### Crystals of space group Pmm2: volume per atom, density and bulk modulus from calculation

Listed here are 11 crystals of space group Pmm2 together with their volume per atom, density and bulk modulus, which were obtained from PET-OMAD-S calculations in UPET 0.3.1. No calculation is involved in the mean atomic mass, which follows from the composition given by the formula.

\begin{tabular}{lrrrr}
\hline
crystal & volume per atom (Å³) & density (g/cm³) & mean atomic mass (u) & bulk modulus (GPa) \\
\hline
Lu2Ga3In3 & 20.71 & 9.1 & 112.95 & 64.8 \\
TiCu6W & 12.42 & 10.2 & 76.62 & 168.5 \\
Cu6SnSb & 14.02 & 9.2 & 77.72 & 107.9 \\
Zr2WMoSi4Ge4 & 15.41 & 7.8 & 72.09 & 150.9 \\
In8SbAs6P & 28.61 & 5.5 & 95.05 & 52.4 \\
Ta3NbSi4 & 15.63 & 9.9 & 93.51 & 178.4 \\
Ti3WSi4 & 14.46 & 6.3 & 54.97 & 158.0 \\
AgPtW2 & 15.42 & 18.1 & 167.66 & 260.0 \\
ZnAg6Sn & 17.02 & 10.1 & 103.91 & 97.9 \\
AlTlAsP & 24.82 & 5.6 & 84.31 & 61.5 \\
BaCaAu2Si2 & 23.98 & 7.2 & 104.59 & 63.2 \\
\hline
\end{tabular}

With 260.0 GPa, AgPtW2 shows the highest bulk modulus in the table, while the lowest bulk modulus, 52.4 GPa, belongs to In8SbAs6P. Moving to entries with a larger volume per atom, one usually finds that the bulk modulus is lower. This does not hold for Ta3NbSi4 compared with Cu6SnSb. With a larger volume per atom, 15.63 Å³ versus 14.02 Å³, Ta3NbSi4 nonetheless has a higher bulk modulus, 178.4 GPa versus 107.9 GPa. The tendency is also broken by AgPtW2 and TiCu6W, since AgPtW2, despite its larger volume per atom (15.42 Å³, compared with 12.42 Å³ for TiCu6W), has a bulk modulus of 260.0 GPa, which is higher than the 168.5 GPa of TiCu6W.